Crystals that contain cobalt: net spin moment per atom and degree of spin polarisation near the Fermi level

For 13 crystals that contain cobalt, the net spin moment per atom and degree of spin polarisation near the Fermi level were calculated with r2SCAN using VASP, and the results are collected in the following table. The crystal structures were relaxed beforehand with a different method, PBEsol.

| crystal | structure | net moment per atom (μB) | degree of spin polarisation (%) |
|---|---|---|---|
| Nb3Co3Si2Ge | P-6 | 0.23 | 17.87 |
| LaCoO3 | cubic perovskite | 0.27 | 79.32 |
| CoNi2Ir3Si3 | I-4m2 | 0.32 | 30.36 |
| LaCoO3 | Imma | 0.40 | 93.65 |
| CoNiB | Ima2 | 0.49 | 49.31 |
| AlCo2Cu2 | Imm2 | 0.61 | 48.94 |
| CdCoTe2 | R3m | 0.62 | 37.21 |
| Co2NiPd | Pmmm | 1.23 | 70.05 |
| YCo5 | P6/mmm | 1.29 | 78.01 |
| Co5Cu | P-62m | 1.45 | 57.31 |
| Mn2CoNi4Pt | Pmm2 | 1.50 | 31.39 |
| Fe2Co5Pt3 | P3m1 | 1.56 | 56.40 |
| FeCo2Ni | P-6m2 | 1.75 | 67.44 |

In this table, the net spin moment per atom and the degree of spin polarisation near the Fermi level show no clear relation to each other. The largest net spin moment per atom in the table belongs to FeCo2Ni (1.75 μB), while Nb3Co3Si2Ge has the smallest (0.23 μB).